This table gives c-axis Drude plasma energy, density of states near the Fermi level and volume per atom for 12 crystals that contain rhodium. They were computed in VASP at the PBE level.

\begin{tabular}{lrrrr}
\hline
crystal & structure & c-axis Drude plasma energy (eV) & DOS within 0.2 eV of the Fermi level (states/eV per atom) & volume per atom (Å³) \\
\hline
NiRhRu2 & P3m1 & 5.8 & 1.270 & 13.258 \\
PtRhIr2 & P4mm & 6.6 & 1.125 & 14.661 \\
RhRu3 & R-3m & 7.6 & 1.090 & 13.871 \\
RhRu & P-3m1 & 6.2 & 1.073 & 13.922 \\
TiAl2Rh & R-3m & 4.3 & 0.987 & 15.578 \\
RhBi & NiAs type & 5.4 & 0.659 & 21.616 \\
SrRh2P2 & I4/mmm & 4.0 & 0.650 & 18.658 \\
Co2RhW & P4/mmm & 4.2 & 0.623 & 12.602 \\
CaRh2P2 & I4/mmm & 3.6 & 0.600 & 15.871 \\
Al3Co2Rh & P-3m1 & 4.2 & 0.399 & 12.300 \\
Al3Co2Rh & P4/mmm & 3.3 & 0.391 & 12.272 \\
LaRh2B2C & I4/mmm & 3.6 & 0.379 & 13.078 \\
\hline
\end{tabular}

Where the density of states near the Fermi level is higher, the c-axis Drude plasma energy is mostly higher too. NiRhRu2 and RhRu3 go against this tendency. The density of states near the Fermi level of NiRhRu2 is higher (1.270 states/eV per atom against 1.090 states/eV per atom), yet its c-axis Drude plasma energy is lower: 5.8 eV against 7.6 eV.

PBE usually gives volumes slightly larger than measured, and therefore densities slightly too low.